The table lists the minimum direct gap, mean nearest-neighbour distance and formation energy of 9 crystals of space group P4/mmm, calculated with PBE in GPAW. Unlike the other columns, the mean atomic mass is fixed by the formula.

| crystal | minimum direct gap (eV) | mean nearest-neighbour distance (Å) | formation energy (eV/atom) | mean atomic mass (u) |
|---|---|---|---|---|
| GePbB12 | 0.49 | 1.8865 | 0.2167 | 29 |
| GePb3Se4 | 0.18 | 2.9613 | -0.4360 | 126 |
| SrCaLi2H6 | 1.59 | 1.9988 | -0.4821 | 15 |
| Tl5ICl4 | 2.40 | 3.2876 | -0.8970 | 129 |
| YAlN2 | 0.34 | 2.2919 | -0.9996 | 36 |
| Cs2IBr | 3.74 | 3.8960 | -1.7433 | 118 |
| Cs2LiLaCl6 | 3.47 | 2.9100 | -2.1509 | 62 |
| KScZr2O6 | 1.99 | 2.1930 | -2.8724 | 36 |
| NaLaZr2O6 | 3.38 | 2.2228 | -3.1589 | 44 |

The largest minimum direct gap belongs to Cs2IBr (3.74 eV), the smallest to GePb3Se4 (0.18 eV). Crystals with a higher formation energy mostly have a smaller minimum direct gap. The trend fails for SrCaLi2H6 against YAlN2. With the higher formation energy (-0.4821 eV/atom against -0.9996 eV/atom), SrCaLi2H6 has the larger minimum direct gap (1.59 eV against 0.34 eV). Cs2IBr and KScZr2O6 likewise run against the trend, since the formation energy of Cs2IBr is higher, -1.7433 eV/atom compared with -2.8724 eV/atom, while its minimum direct gap is larger, 3.74 eV compared with 1.99 eV.